Using Quantum ESPRESSO with PBEsol, we computed the maximum zone-centre phonon frequency without LO shift and transverse speed of sound of 8 crystals that contain oxygen. The table summarizes the results.

| crystal | structure | max. phonon at Γ, no LO shift (cm⁻¹) | transverse speed of sound (km/s) |
|---|---|---|---|
| Ti2N2O | Cmc2_1 | 870.53 | 3.1 |
| InAsO4 | I4_1/a | 773.84 | 2.8 |
| MgAl2O4 | spinel | 742.48 | 5.3 |
| ZrHfO4 | I-4m2 | 633.51 | 2.6 |
| BaPbO3 | cubic perovskite | 560.53 | 2.8 |
| La2O3 | R-3 | 539.14 | 2.8 |
| K2PdO2 | Immm | 516.11 | 1.9 |
| KTlO2 | R-3m | 416.92 | 2.1 |

- As the transverse speed of sound rises, the maximum zone-centre phonon frequency without LO shift mostly rises too, though not in every case.
- Compare La2O3 and ZrHfO4: La2O3 has the higher transverse speed of sound, 2.8 km/s against 2.6 km/s, yet its maximum zone-centre phonon frequency without LO shift of 539.14 cm⁻¹ is lower than the 633.51 cm⁻¹ found for ZrHfO4.
- In this set, the maximum zone-centre phonon frequency without LO shift is highest for Ti2N2O (870.53 cm⁻¹) and lowest for KTlO2 (416.92 cm⁻¹).